# Data on crystals of space group C2 that contain selenium: Young's modulus and Debye temperature

All Young's modulus and Debye temperature values for the 12 crystals of space group C2 that contain selenium below were calculated in SevenNet at the SevenNet-l3i5 level.

| crystal | Young's modulus (GPa) | elastic Debye temperature (K) |
|---|---|---|
| VSn3Se2S6 | 42.9 | 225.4 |
| In2CdTe2Se2 | 30.0 | 153.3 |
| HfSn3Se2S6 | 45.9 | 217.9 |
| In2Cu2SeS3 | 54.8 | 241.2 |
| Sc4Se2SO3 | 75.5 | 339.2 |
| Mg2Se3C2O3 | 22.5 | 206.8 |
| AlGa3Ag4Se8 | 42.1 | 195.1 |
| MgZnHg2Se4 | 41.1 | 176.2 |
| AlInHgTe2Se2 | 34.1 | 161.4 |
| Sn4Se7S | 14.2 | 115.3 |
| Sc4SeS2O3 | 88.6 | 390.1 |
| Ga2NiSe2S2 | 45.4 | 233.5 |

- There is a general tendency for the Young's modulus to be higher in crystals whose Debye temperature is higher.
- This is not without exceptions. Mg2Se3C2O3, whose Debye temperature of 206.8 K is higher than that of MgZnHg2Se4 (176.2 K), has a Young's modulus of 22.5 GPa, which is lower than the 41.1 GPa of MgZnHg2Se4.
- At one end of the range stands Sc4SeS2O3, whose Debye temperature of 390.1 K is the highest in the table, and at the other end Sn4Se7S, with 115.3 K.